Electron affinity, ionisation energy and minimum direct gap for a set of films that contain silver

The 11 films that contain silver in the table are listed with their electron affinity, ionisation energy and minimum direct gap. These were obtained from calculations with r2SCAN in GPAW 26.7.0.

| crystal | crystal structure | film | electron affinity (eV) | ionisation energy (eV) | minimum direct gap (eV) |
|---|---|---|---|---|---|
| SrAgAs(11-20) | P6_3/mmc | 4.4 Å | 3.0 | 3.8 | 0.81 |
| CaAgAs(11-20) | P6_3/mmc | 6.6 Å | 4.2 | 4.5 | 0.35 |
| SrAgSF(100) | P4/nmm | 4.0 Å | 3.2 | 4.8 | 1.57 |
| Ag4TeSe(010) | Pc | 8.7 Å | 4.2 | 5.0 | 0.80 |
| Ag2O(111) | Pn-3m | 8.1 Å | 4.4 | 5.2 | 0.73 |
| AgBr(001) | rock salt | 14.2 Å | 4.2 | 5.6 | 2.70 |
| AgCl(001) | – | 11 Å, Ag at the surface | 4.1 | 5.8 | 2.69 |
| LiAgCl2(10-10) | R-3m | 5.4 Å | 3.4 | 6.2 | 2.87 |
| AlAgO2(010) | Pna2_1 | 3.4 Å | 4.3 | 6.3 | 1.95 |
| Zn2AgBO4(100) | I-42m | 11.8 Å | 5.6 | 6.6 | 1.06 |
| AgReO4(001) | I4_1/a | 11.3 Å | 5.1 | 7.3 | 2.38 |

The largest electron affinity belongs to Zn2AgBO4(100) (5.6 eV), the smallest electron affinity to SrAgAs(11-20) (3.0 eV). A higher ionisation energy generally goes with a larger electron affinity. Compare LiAgCl2(10-10) with CaAgAs(11-20): the ionisation energy is 6.2 eV and 4.5 eV, so LiAgCl2(10-10) has the higher ionisation energy. The electron affinity of LiAgCl2(10-10) (3.4 eV) is nevertheless smaller than that of CaAgAs(11-20) (4.2 eV). Another counterexample: the ionisation energy is higher for AgCl(001) (5.8 eV) than for Ag4TeSe(010) (5.0 eV), whereas the electron affinity is smaller for AgCl(001) (4.1 eV) than for Ag4TeSe(010) (4.2 eV). For the 4 crystals that contain oxygen, the electron affinity averages 4.8 eV, compared with 3.8 eV for all others.